The table below lists band gap and transverse speed of sound for 12 crystals that contain selenium. All values were calculated at the PBE level with CP2K 2026.2.

```json
[
  {"crystal": "CaZrSeO2", "structure": "P4/mmm", "band gap (eV)": 1.790, "transverse speed of sound (km/s)": 3.66},
  {"crystal": "ZnAl2Se4", "structure": "I-4", "band gap (eV)": 2.139, "transverse speed of sound (km/s)": 2.48},
  {"crystal": "Zn4TeSeS2", "structure": "Pm", "band gap (eV)": 0.798, "transverse speed of sound (km/s)": 2.40},
  {"crystal": "Sr2TeSe", "structure": "P4/mmm", "band gap (eV)": 2.170, "transverse speed of sound (km/s)": 2.33},
  {"crystal": "Sr4Te3Se", "structure": "Pm-3m", "band gap (eV)": 2.053, "transverse speed of sound (km/s)": 2.25},
  {"crystal": "LiGaSe2", "structure": "I-42d", "band gap (eV)": 1.923, "transverse speed of sound (km/s)": 2.11},
  {"crystal": "Y4As2Se3", "structure": "P-6m2", "band gap (eV)": 0.000, "transverse speed of sound (km/s)": 2.09},
  {"crystal": "SnPb3Se2S2", "structure": "Pmmm", "band gap (eV)": 0.000, "transverse speed of sound (km/s)": 2.06},
  {"crystal": "Pb6SeS5", "structure": "C2/m", "band gap (eV)": 0.409, "transverse speed of sound (km/s)": 2.04},
  {"crystal": "Y4MgZnSe8", "structure": "F-43m", "band gap (eV)": 0.643, "transverse speed of sound (km/s)": 1.79},
  {"crystal": "HgCdSe2", "structure": "R3m", "band gap (eV)": 0.000, "transverse speed of sound (km/s)": 1.48},
  {"crystal": "HgSe", "structure": "zinc blende", "band gap (eV)": 0.000, "transverse speed of sound (km/s)": 1.35}
]
```

CaZrSeO2 has the highest transverse speed of sound in this set (3.66 km/s). The lowest value is that of HgSe (1.35 km/s). Crystals with a larger band gap tend to have a higher transverse speed of sound as well, though not in every case. A counterexample is Sr2TeSe against CaZrSeO2: its band gap is larger (2.170 eV against 1.790 eV), but its transverse speed of sound of 2.33 km/s is lower than the 3.66 km/s of CaZrSeO2.

PBE generally gives band gaps below the measured ones.